Using SevenNet-l3i5 in SevenNet, I worked out the Poisson's ratio, Debye temperature and volume per atom for 14 crystals that contain carbon, and these calculated values make up the table below.

```
crystal       structure  Poisson's ratio  elastic Debye temperature (K)  volume per atom (Å³)
ZrSi3Ge2C2           Pm             0.40                          318.2                16.534
ZrSiC2           P6_3mc             0.36                          450.2                13.853
ZrSiC2              R3m             0.35                          480.0                13.907
Ti3Al2Mo3C4        P3m1             0.32                          527.1                12.579
Ga4CO4           Cmc2_1             0.31                          425.8                14.164
WMo2C3            P-6m2             0.31                          592.2                10.527
Ti6VSiC4          P-6m2             0.30                          597.6                12.261
VMo2C3            P-6m2             0.30                          702.8                10.071
Cr8BC3             P422             0.30                          702.3                 9.124
Zr2NbCN2           I4mm             0.29                          598.2                12.138
HfVCN            P4/mmm             0.28                          596.6                10.853
Hf3Ta3Al6C10      P-3m1             0.27                          525.1                11.620
Nb2BC              R-3m             0.27                          675.9                11.934
Zr4TaC5          I4/mmm             0.23                          626.0                12.769
```

The data suggest that the volume per atom tends to decrease as the Debye temperature increases, even if not every crystal follows this. Zr4TaC5 goes against this. Its Debye temperature is higher than that of Hf3Ta3Al6C10 (626.0 K against 525.1 K), yet its volume per atom is larger (12.769 Å³ against 11.620 Å³). Another case that does not fit is Zr2NbCN2 against WMo2C3. Although Zr2NbCN2 has the higher Debye temperature, at 598.2 K rather than 592.2 K, its volume per atom of 12.138 Å³ is larger than the 10.527 Å³ calculated for WMo2C3.